Computed mean nearest-neighbour distance, maximum zone-centre phonon frequency without LO shift and minimum optical phonon frequency for crystals that contain antimony

We calculated the mean nearest-neighbour distance, maximum zone-centre phonon frequency without LO shift and minimum optical phonon frequency of 19 crystals that contain antimony with MACE-MPA-0+D3(BJ), using MACE, and list them in the following table.

| crystal | mean nearest-neighbour distance (Å) | max. phonon at Γ, no LO shift (cm⁻¹) | min. optical phonon at Γ (cm⁻¹) |
|---|---|---|---|
| VFeSb (half-Heusler) | 2.4808 | 234.11 | 199 |
| B2SbAs (P-4m2) | 2.1312 | 512.93 | 129 |
| CoSbS (P2_13) | 2.3686 | 328.56 | 118 |
| Na2BiSbO4 (C2) | 2.1510 | 540.77 | 90 |
| TlSbO2 (P4mm) | 2.2171 | 426.36 | 77 |
| Al2SbAs (R3m) | 2.4990 | 349.51 | 59 |
| Sb2Se3 (R-3m) | 2.8341 | 207.06 | 56 |
| Ga3Sb2As (I-4m2) | 2.5683 | 235.00 | 54 |
| ZnSnSbP (I2_12_12_1) | 2.4865 | 309.89 | 50 |
| Al2Ga4Sb3P3 (Pmm2) | 2.4464 | 407.41 | 48 |
| Al2GaInSb4 (P-42m) | 2.6813 | 300.18 | 45 |
| InSbTe2Se (R3m) | 2.9251 | 181.74 | 44 |
| InSbTeSe2 (R3m) | 2.8516 | 196.15 | 43 |
| Sb4AsTe4Br (Cm) | 2.9240 | 178.05 | 40 |
| Al7Sb3As4 (R3m) | 2.5000 | 360.37 | 32 |
| In5Sb2AsP2 (R3m) | 2.6307 | 320.84 | 23 |
| AlBiSb2 (P-4m2) | 2.7502 | 291.07 | 23 |
| Ga4In3Sb4As3 (R3m) | 2.5983 | 241.51 | 22 |
| CaTaSbO6 (F-43m) | 2.0579 | 925.21 | −180 |

Crystals with a larger mean nearest-neighbour distance tend to have a lower maximum zone-centre phonon frequency without LO shift. The trend does not hold for In5Sb2AsP2 and VFeSb, among others: In5Sb2AsP2 has the larger mean nearest-neighbour distance of the two (2.6307 Å against 2.4808 Å) but a higher maximum zone-centre phonon frequency without LO shift (320.84 cm⁻¹ against 234.11 cm⁻¹). Of all entries, InSbTe2Se has the largest mean nearest-neighbour distance, at 2.9251 Å, and CaTaSbO6 the smallest mean nearest-neighbour distance, at 2.0579 Å. The phonon frequencies in the table include negative values. These stand for imaginary frequencies, which show that the structure is not stable in this form. Calculations of this kind do not show whether all of these crystals can be made. Some of them exist only on paper.